Here we have 18 crystals that contain oxygen. Their volume per atom, longitudinal speed of sound and elastic constant C33 were computed with SevenNet-0, using SevenNet 0.13.0.

\begin{tabular}{lrrrr}
\hline
crystal & structure & volume per atom (Å³) & longitudinal speed of sound (km/s) & C33 (GPa) \\
\hline
RbHgCO3F & P-6m2 & 15.909 & 3.560 & 66 \\
Na8HfO6 & R-3 & 13.137 & 5.028 & 77 \\
GeO2 & P3\_221 & 14.318 & 4.140 & 95 \\
Ba2Pt3O8 & R-3m & 16.035 & 3.888 & 104 \\
MgCu3O4 & P3m1 & 11.795 & 5.330 & 124 \\
Bi2O3 & P-3m1 & 15.687 & 3.789 & 136 \\
Zn4CdO5 & I-4m2 & 13.245 & 5.355 & 141 \\
Ba2CoNiO5 & P4/mmm & 14.222 & 4.976 & 163 \\
GaAgSn2O6 & R3 & 12.320 & 5.402 & 178 \\
Na2TaNbO6 & R3 & 12.391 & 5.677 & 185 \\
TiMnO3 & R-3 & 11.249 & 6.920 & 200 \\
MnNiO3 & R-3 & 9.934 & 6.500 & 219 \\
Ga2O3 & R-3 & 10.545 & 6.536 & 226 \\
TaNbAg2O6 & R-3 & 12.569 & 5.529 & 232 \\
Ca3Ru2O7 & I4/mmm & 12.663 & 6.542 & 235 \\
HfTaO4 & P-4m2 & 11.057 & 4.850 & 253 \\
Hf4C3O & R-3m & 12.354 & 5.364 & 344 \\
TiO2 & P4\_2/mnm & 10.702 & 8.926 & 439 \\
\hline
\end{tabular}

As a rule, crystals with a higher longitudinal speed of sound here have a smaller volume per atom, though not every pair follows it. Look at Ca3Ru2O7 and HfTaO4 to see that the rule is not strict: Ca3Ru2O7 has a higher longitudinal speed of sound (6.542 km/s against 4.850 km/s), but a larger volume per atom (12.663 Å³ against 11.057 Å³).